The data set covers 12 crystals of space group I4/mmm. For each of them the table gives the elastic constant C11, minimum optical phonon frequency and elastic constant C33, calculated with PBE in CP2K.

```
crystal   C11 (GPa)  min. optical phonon at Γ (cm⁻¹)  C33 (GPa)
NbW2          443.8                              153        424
NbMo2         410.6                              186        396
CoIr2Si6      218.7                               88        231
NbGe2         218.2                              150        290
CoPd2Si6      210.2                               80        169
Al3Mo         159.7                              190        253
CoNi2Ge6      152.6                               80        148
Bi2SeO2       148.4                               13        113
WAs2          129.6                              106         33
Ba3Sc2S6       83.1                               44         82
SnPb4Te5       71.2                              −40        107
Bi4As          38.9                              −34         45
```

As a rule, the elastic constant C11 is higher where the elastic constant C33 is higher, though not in every case. Against this tendency, the elastic constant C11 of SnPb4Te5 (71.2 GPa) is lower than that of WAs2 (129.6 GPa), although SnPb4Te5 has a higher elastic constant C33 (107 GPa against 33 GPa). I split the table into the 3 crystals that contain niobium and the others. The mean elastic constant C11 is 357.5 GPa for the first group and 134.7 GPa for the second. In this table, a negative frequency stands for an imaginary one. An imaginary frequency means that the structure is not stable in this form.